**Maximum gap near the Fermi level and maximum shift of a host atom of point defects in crystals that contain bismuth**

For 9 point defects in crystals that contain bismuth I computed the maximum gap near the Fermi level and maximum shift of a host atom with PBEsol in the unnamed code, and the results are collected in the table below.

| crystal | crystal structure | defect | max. gap near the Fermi level (eV) | max. shift of a host atom (Å) |
|---|---|---|---|---|
| GeBi2O5 | Cmc2_1 | F interstitial, cell of 33 atoms | 2.3 | 0.7 |
| Ag2BiO3 | Pc | O interstitial, cell of 25 atoms | 1.0 | 0.9 |
| Bi2Sb2Te5S | P1 | Te vacancy (site 5 of 5), cell of 29 atoms | 0.3 | 0.4 |
| RbBiTe2 | P6_3/mmc | Bi vacancy, cell of 31 atoms | 0.9 | 0.1 |
| ScFeBi2O6 | R3 | Fe-on-Bi antisite (site 2 of 2), cell of 30 atoms | 0.4 | 0.3 |
| Ba2TaBiO6 | R-3 | Bi vacancy, cell of 39 atoms | 2.4 | 0.5 |
| BiFeO3 | R3c | Fe vacancy, cell of 39 atoms | 0.3 | 0.3 |
| GeBi2Te4 | – | Ge vacancy, sheet, cell of 27 atoms | 0.9 | 0.4 |
| ScAl2BiO6 | R3 | Li interstitial, cell of 41 atoms | 2.9 | 1.1 |

On the whole, a larger maximum gap near the Fermi level goes along with a larger maximum shift of a host atom in this set. This does not hold for the Bi vacancy in RbBiTe2 and the Te vacancy in Bi2Sb2Te5S: the maximum gap near the Fermi level of the Bi vacancy in RbBiTe2 is larger (0.9 eV compared with 0.3 eV), but its maximum shift of a host atom is smaller, 0.1 Å against 0.4 Å. Splitting the table, the 3 crystals that contain tellurium come to a mean maximum gap near the Fermi level of 0.7 eV, and the others to 1.6 eV.